Computed surface energy and mean nearest-neighbour distance of films with (0001) faces

This table holds 15 films with (0001) faces. Its columns give the surface energy and mean nearest-neighbour distance. All values came from PET-MAD-S 1.6 calculations in UPET 0.3.1.

```
crystal,crystal structure,film,surface energy (J/m²),mean nearest-neighbour distance (Å)
Nb2WMo2(0001),R-3m,4.6 Å,3.249,2.4992
Ru(0001),hcp,4.2 Å,2.656,2.5295
AlMoSi(0001),P3_212,8.8 Å,2.329,2.5618
HfC(0001),P6_3/mmc,11.6 Å,1.795,2.2226
Zr(0001),hcp,7.8 Å,1.795,3.0901
Ni3Sn(0001),P6_3/mmc,10.6 Å,1.645,2.5171
LaAl3(0001),P6_3/mmc,9.2 Å,1.130,2.8511
Ti3S4(0001),P6_3/m,8.4 Å,0.985,2.3601
GaP(0001),R-3m,6.4 Å,0.947,2.2374
ZrCu2P2(0001),P-3m1,18.3 Å,0.830,2.3544
InC(0001),P6_3/mmc,7.5 Å,0.553,2.2193
WPb2(0001),P6_222,10.2 Å,0.484,2.8618
Te(0001),P3_221,4.0 Å,0.342,2.5738
AlInTe3(0001),R-3,13.0 Å,0.014,2.8285
CO2(0001),P3_221,4.6 Å,-0.900,1.2834
```

No clear pattern connected mean nearest-neighbour distance with surface energy among these crystals. The mean nearest-neighbour distance was almost equal for Ru(0001) (2.5295 Å) and Te(0001) (2.5738 Å). The surface energy was not: 2.656 J/m² and 0.342 J/m². Nb2WMo2(0001) had the highest surface energy in the table, 3.249 J/m². CO2(0001) had the lowest, −0.900 J/m².